Consider the following 16 crystals that contain tin. Their elastic constant C13 and Debye temperature were calculated using SevenNet 0.13.0 at the SevenNet-l3i5 level, and the results are given in the table.

```
crystal              C13 (GPa)  elastic Debye temperature (K)
SiSn (wurtzite)           29.8                            270
Ge3Sn (P-4m2)             43.9                            211
HgSiSnO (R3m)             44.0                            175
GeSn (wurtzite)           45.5                            190
Cu2HgSnSe4 (I-4)          46.6                            183
SiSn (NiAs type)          50.6                            181
Ir3Sn2S2 (R-3m)           71.0                            223
Sr2CaSn3O9 (P4/mmm)       75.9                            527
BaCaSn2O6 (P4/mmm)        76.3                            503
Ba2SrSn3O9 (P-3m1)        82.0                            496
SrHf2SnO6 (P4/mmm)        83.5                            442
BaSrTiSnO6 (I-4)         104.2                            510
V2SnC (P6_3/mmc)         121.5                            363
Co2NiSn (P4/mmm)         126.7                            361
GeSnO4 (P-42_1m)         139.6                            591
HfSi2SnO8 (I-4m2)        140.4                            579
```

As a general tendency, where the elastic constant C13 is higher, the Debye temperature is higher too. Compare Co2NiSn with Sr2CaSn3O9. The elastic constant C13 of Co2NiSn is higher (126.7 GPa against 75.9 GPa), while its Debye temperature is lower (361 K against 527 K). Looking down the Debye temperature column, the values run from 175 K for HgSiSnO up to 591 K for GeSnO4.